**Distance to the site's neighbours, substitution energy and change in volume per atom for a set of tin-doped crystals**

What follows is a table of 19 tin-doped crystals with their distance to the site's neighbours, substitution energy and change in volume per atom, each value calculated with MACE-MPA-0 in MACE.

```json
[
  {"crystal": "Al3In3AsP5", "crystal structure": "P3m1", "defect": "Sn-doped, cell of 48 atoms", "mean distance to neighbours (Å)": 2.59, "substitution energy (eV)": 0.455, "change in volume (%)": -0.15},
  {"crystal": "Mo3Sb7", "crystal structure": "Im-3m", "defect": "Sn-doped, cell of 40 atoms", "mean distance to neighbours (Å)": 2.94, "substitution energy (eV)": 0.143, "change in volume (%)": 0.00},
  {"crystal": "Nb6BiSb", "crystal structure": "Pm-3", "defect": "Sn-doped, cell of 32 atoms", "mean distance to neighbours (Å)": 3.01, "substitution energy (eV)": 0.379, "change in volume (%)": 0.11},
  {"crystal": "AlGaIn2Sb3As", "crystal structure": "Cm", "defect": "Sn-doped, cell of 32 atoms", "mean distance to neighbours (Å)": 2.81, "substitution energy (eV)": 0.468, "change in volume (%)": 0.24},
  {"crystal": "InCuTe2", "crystal structure": "I-42d", "defect": "Sn-doped, cell of 32 atoms", "mean distance to neighbours (Å)": 2.93, "substitution energy (eV)": 0.660, "change in volume (%)": 0.43},
  {"crystal": "Al3InSb4", "crystal structure": "P-43m", "defect": "Sn-doped, cell of 32 atoms", "mean distance to neighbours (Å)": 2.72, "substitution energy (eV)": 0.644, "change in volume (%)": 0.44},
  {"crystal": "Hf4CN2", "crystal structure": "I-4m2", "defect": "Sn-doped, cell of 35 atoms", "mean distance to neighbours (Å)": 2.41, "substitution energy (eV)": 3.836, "change in volume (%)": 0.78},
  {"crystal": "Ag", "crystal structure": "P6_3/mmc", "defect": "Sn-doped, cell of 36 atoms", "mean distance to neighbours (Å)": 2.98, "substitution energy (eV)": -0.110, "change in volume (%)": 0.82},
  {"crystal": "SrAl2GaSi", "crystal structure": "P-3m1", "defect": "Sn-doped, cell of 40 atoms", "mean distance to neighbours (Å)": 2.76, "substitution energy (eV)": 0.055, "change in volume (%)": 0.89},
  {"crystal": "NbAl3", "crystal structure": "I4/mmm", "defect": "Sn-doped, cell of 36 atoms", "mean distance to neighbours (Å)": 2.86, "substitution energy (eV)": 0.976, "change in volume (%)": 1.06},
  {"crystal": "TiPt3", "crystal structure": "Cu3Au type", "defect": "Sn-doped, cell of 32 atoms", "mean distance to neighbours (Å)": 2.84, "substitution energy (eV)": 1.529, "change in volume (%)": 1.15},
  {"crystal": "TiTaNbC3", "crystal structure": "P3m1", "defect": "Sn-doped, cell of 24 atoms", "mean distance to neighbours (Å)": 2.27, "substitution energy (eV)": 5.477, "change in volume (%)": 1.73},
  {"crystal": "Ti5CN4", "crystal structure": "I4/m", "defect": "Sn-doped, cell of 30 atoms", "mean distance to neighbours (Å)": 2.18, "substitution energy (eV)": 6.142, "change in volume (%)": 2.01},
  {"crystal": "AlN", "crystal structure": "rock salt", "defect": "Sn-doped, cell of 54 atoms", "mean distance to neighbours (Å)": 2.11, "substitution energy (eV)": 4.990, "change in volume (%)": 2.43},
  {"crystal": "Al6Co", "crystal structure": "R-3m", "defect": "Sn-doped, cell of 28 atoms", "mean distance to neighbours (Å)": 2.57, "substitution energy (eV)": 1.051, "change in volume (%)": 2.47},
  {"crystal": "Si3Ge3N8", "crystal structure": "P3", "defect": "Sn-doped, cell of 28 atoms", "mean distance to neighbours (Å)": 2.02, "substitution energy (eV)": 1.105, "change in volume (%)": 2.52},
  {"crystal": "LiFeAs", "crystal structure": "P4/nmm", "defect": "Sn-doped, cell of 24 atoms", "mean distance to neighbours (Å)": 2.57, "substitution energy (eV)": 1.499, "change in volume (%)": 2.83},
  {"crystal": "GaAlN2", "crystal structure": "R3m", "defect": "Sn-doped, cell of 28 atoms", "mean distance to neighbours (Å)": 2.08, "substitution energy (eV)": 1.774, "change in volume (%)": 3.10},
  {"crystal": "Al2GaN3", "crystal structure": "P3m1", "defect": "Sn-doped, cell of 24 atoms", "mean distance to neighbours (Å)": 2.08, "substitution energy (eV)": 3.709, "change in volume (%)": 4.79}
]
```

The change in volume per atom and the distance to the site's neighbours broadly run against each other here, so that a larger change in volume per atom usually comes with a smaller distance to the site's neighbours. Sn-doped Ag and Sn-doped Al3In3AsP5 go against the trend. With a change in volume per atom of 0.82 %, Sn-doped Ag lies above Sn-doped Al3In3AsP5 at -0.15 %, while its distance to the site's neighbours is larger, at 2.98 Å against 2.59 Å. Sn-doped NbAl3 is likewise out of line when set next to Sn-doped Al3InSb4. It has the larger change in volume per atom of the two (1.06 %, against 0.44 % for Sn-doped Al3InSb4), while its distance to the site's neighbours of 2.86 Å is larger than the 2.72 Å found for Sn-doped Al3InSb4. Sn-doped Al2GaN3 comes out with the largest change in volume per atom in the table (4.79 %), and Sn-doped Al3In3AsP5 with the smallest change in volume per atom (-0.15 %). These are neutral defects, and their energies assume the atoms are exchanged with the pure elements.